We calculated the Fermi velocity and density of states near the Fermi level for 7 crystals with the Heusler structure that contain antimony, using LDA (VWN) in FLEUR MaX-R8.1, and collected the results in the table that follows. Before any of this, the structures had been relaxed with a different method, PBEsol. The mean atomic mass column is different from the others, since it comes straight from the formula rather than from any calculation.

```
crystal	mean Fermi velocity (×10⁵ m/s)	mean atomic mass (u)	DOS within 0.2 eV of the Fermi level (states/eV per atom)
HfNi2Sb	6.415	104.41	0.3
ZrNi2Sb	6.005	82.59	0.4
MnPd2Sb	5.194	97.38	0.5
ScNi2Sb	3.765	71.03	0.5
MnNi2Sb	4.519	73.52	0.6
TiNi2Sb	3.903	71.75	0.6
FeNi2Sb	2.357	73.75	1.3
```

Looking across the table, a higher Fermi velocity tends to come with a lower density of states near the Fermi level. The tendency does not hold for every pair. MnNi2Sb has the higher Fermi velocity (4.519 ×10⁵ m/s against 3.765 ×10⁵ m/s for ScNi2Sb), yet its density of states near the Fermi level of 0.6 states/eV per atom is higher than that of ScNi2Sb, at 0.5 states/eV per atom. Of all the crystals here, the density of states near the Fermi level is highest for FeNi2Sb (1.3 states/eV per atom) and lowest for HfNi2Sb (0.3 states/eV per atom).